The values below are calculated, not measured. They give the volume per atom and density of 6 crystals of space group I4_1/amd, from r2SCAN runs in VASP 6.6.1. The mean atomic mass is not a calculated result. It follows from the formula.

| crystal | volume per atom (Å³) | density (g/cm³) | mean atomic mass (u) |
|---|---|---|---|
| ZrSiO4 | 10.9 | 4.63 | 30.6 |
| Zn | 16.5 | 6.58 | 65.4 |
| Al | 18.7 | 2.39 | 27.0 |
| Cu | 12.6 | 8.36 | 63.5 |
| TlSbO2 | 17.3 | 8.60 | 89.5 |
| Ag | 19.1 | 9.38 | 107.9 |

The density and the mean atomic mass tend to rise together. A higher density usually comes with a higher mean atomic mass. Compare Cu and Zn: density 8.36 g/cm³ and 6.58 g/cm³, mean atomic mass 63.5 u and 65.4 u. Here the crystal with the higher density has the lower mean atomic mass, against the trend. In Zn each atom takes up 16.5 Å³. In Cu it takes up 12.6 Å³. This difference explains why Zn is the less dense crystal, even with its heavier atoms. Density is simply mean atomic mass divided by volume per atom. The density ranges from 2.39 g/cm³ for Al to 9.38 g/cm³ for Ag.